**Calculated defect formation energy and density of states near the Fermi level of point defects in crystals that contain aluminium**

Here are the defect formation energy and density of states near the Fermi level I calculated for 8 point defects in crystals that contain aluminium, using PBE as implemented in GPAW 26.7.0.

| crystal | crystal structure | defect | defect formation energy (eV) | DOS within 0.4 eV of the Fermi level (states/eV per atom) |
|---|---|---|---|---|
| Al2CuRu | P4/mmm | Ru-on-Cu antisite, cell of 32 atoms | -1.1 | 0.29 |
| ZrAl3 | I4/mmm | Al vacancy (site 2 of 3), cell of 31 atoms | 2.3 | 0.32 |
| TaNbAl6 | C2/m | Nb-on-Al antisite (next to 8 Al, 3 Nb and 1 Ta), cell of 24 atoms | 1.7 | 0.34 |
| AlCu | R-3m | Al vacancy, cell of 31 atoms | 1.1 | 0.35 |
| TiNb3Al2C2 | P3m1 | Ti vacancy, cell of 31 atoms | 4.8 | 0.39 |
| AlFe2B2 | Cmmm | Al-on-Fe antisite, cell of 25 atoms | 2.1 | 0.40 |
| Lu2Al3Fe | R-3m | Lu vacancy, cell of 23 atoms | 2.2 | 0.77 |
| Ti2AlGa | Cmmm | Ga-on-Al antisite, cell of 32 atoms | -0.1 | 0.82 |

The Ti vacancy in TiNb3Al2C2 comes out with the highest defect formation energy in the table (4.8 eV), and the Ru-on-Cu antisite in Al2CuRu with the lowest defect formation energy (-1.1 eV). The density of states near the Fermi level and the defect formation energy do not seem to be connected in any obvious way here.

Each defect is neutral, and its energy is for atoms exchanged with the pure elements.